**Crystals of space group I4/mmm and their reflectance at 589 nm, refractive index at 193 nm and density**

VASP calculations with r2SCAN supplied the reflectance at 589 nm, refractive index at 193 nm and density of the 11 crystals of space group I4/mmm tabulated below. Mean atomic masses in the table come directly from the formulas, not from the calculations.

| crystal | reflectance at 589 nm (%) | refractive index at 193 nm | density (g/cm³) | mean atomic mass (u) |
|---|---|---|---|---|
| MgGe2SeS2 | 49.91 | 1.62 | 4.34 | 52 |
| MgSn2SeS2 | 44.09 | 1.69 | 4.69 | 67 |
| Ge3Te2Se | 74.86 | 1.35 | 6.07 | 92 |
| Sn3Te2Se | 68.93 | 1.34 | 6.22 | 115 |
| MgPb2SeS2 | 34.93 | 1.42 | 6.47 | 97 |
| Ba2SnO4 | 11.85 | 2.52 | 6.59 | 65 |
| Cd3Te2Se | 35.42 | 1.10 | 6.96 | 112 |
| In | 88.67 | 0.12 | 7.25 | 115 |
| Ba2PdPbO4 | 37.79 | 1.77 | 7.73 | 82 |
| Pb3Te2Se | 61.06 | 1.30 | 7.98 | 159 |
| VPt8 | 75.52 | 1.23 | 19.82 | 179 |

In this set the refractive index at 193 nm is highest for Ba2SnO4 (2.52) and lowest for In (0.12). A higher mean atomic mass goes, on the whole, with a lower refractive index at 193 nm. Against the trend, Ba2PdPbO4 combines a higher mean atomic mass than MgGe2SeS2 (82 u versus 52 u) with a higher refractive index at 193 nm (1.77 versus 1.62). Whether each of these crystals can actually be made is not shown by such calculations. Some of them exist only on paper.